We report the elastic constant C12, lattice parameter a and minimum optical phonon frequency of 10 crystals of space group Pm-3m that contain oxygen, calculated at the PBEsol level with VASP.

| crystal | C12 (GPa) | a (Å) | min. optical phonon at Γ (cm⁻¹) |
|---|---|---|---|
| K3AuO | 9 | 5.2051 | 46 |
| Na3AgO | 16 | 4.5982 | 86 |
| Na3AuO | 17 | 4.5482 | 82 |
| Sr3SiO | 23 | 4.9950 | 70 |
| Ca3SiO | 28 | 4.6571 | 133 |
| Lu3MgO | 48 | 4.6530 | 99 |
| Sc3GaO | 59 | 4.3069 | 149 |
| Cd3SiO | 68 | 4.5293 | −85 |
| Cu3IO | 105 | 4.1582 | −109 |
| VO | 114 | 3.8775 | 192 |

Across the table, the elastic constant C12 spans from 9 GPa in K3AuO up to 114 GPa in VO. In broad terms, the lattice parameter a tends to be smaller where the elastic constant C12 is higher. One exception is Sr3SiO relative to Na3AgO. The elastic constant C12 is 23 GPa for Sr3SiO and 16 GPa for Na3AgO, but the lattice parameter a of Sr3SiO, 4.9950 Å, is larger than the 4.5982 Å of Na3AgO. Where a phonon frequency in the table is negative, it is to be read as imaginary. An imaginary frequency implies that this form of the structure is not stable.